### Mean nearest-neighbour distance, lattice parameter c and formation energy computed for crystals of space group P-1 that contain oxygen

We used VASP with PBE+D3(BJ) to calculate the mean nearest-neighbour distance, lattice parameter c and formation energy of 7 crystals of space group P-1 that contain oxygen, and the table summarizes what came out.

| crystal | mean nearest-neighbour distance (Å) | c (Å) | formation energy (eV/atom) |
|---|---|---|---|
| LiBH8O7 | 1.1393 | 7.0786 | -1.2962 |
| NaBH8O7 | 1.1529 | 7.2388 | -1.2815 |
| KBH8O7 | 1.1695 | 7.5571 | -1.2789 |
| RbBH8O7 | 1.1881 | 7.8514 | -1.2772 |
| LiH4C3N3O4 | 1.2056 | 9.0301 | -0.9346 |
| NaH4C3N3O4 | 1.2243 | 9.1677 | -0.9211 |
| VAsO5 | 1.6780 | 6.5609 | -1.5684 |

Here the formation energy and the lattice parameter c give identical orderings of the crystals, with no exceptions. The mean lattice parameter c is 7.4315 Å among the 4 crystals that contain boron and 8.2529 Å among those that do not.

Of all the crystals listed, NaH4C3N3O4 has the largest lattice parameter c (9.1677 Å) and VAsO5 the smallest (6.5609 Å). The lattice parameter c grows steadily along LiBH8O7 7.0786 Å, NaBH8O7 7.2388 Å, KBH8O7 7.5571 Å, RbBH8O7 7.8514 Å, as one element is replaced by the next heavier member of its group.